The table below lists the maximum atomic spin moment and density of 7 crystals of space group Immm. All values were calculated with PBE in VASP 6.6.1.

| crystal | max. spin moment of an atom (μB) | density (g/cm³) |
|---|---|---|
| Sr3Ni2O5 | 0.3 | 5.452 |
| Hf2TiS6 | 0.3 | 5.711 |
| HfTiV2O8 | 1.0 | 5.800 |
| ZrCr2N3 | 2.6 | 6.493 |
| CrWO4 | 2.7 | 7.734 |
| Fe2Ni3 | 2.7 | 8.512 |
| Co2Ir | 1.2 | 14.280 |

Crystals with a higher density tend to have a larger maximum atomic spin moment as well. Compare Co2Ir with CrWO4. The density is 14.280 g/cm³ for Co2Ir and 7.734 g/cm³ for CrWO4. The maximum atomic spin moment, however, is 1.2 μB for Co2Ir and 2.7 μB for CrWO4, so it is smaller for Co2Ir. Of all crystals in the table, Co2Ir has the highest density, at 14.280 g/cm³. The lowest density belongs to Sr3Ni2O5, at 5.452 g/cm³.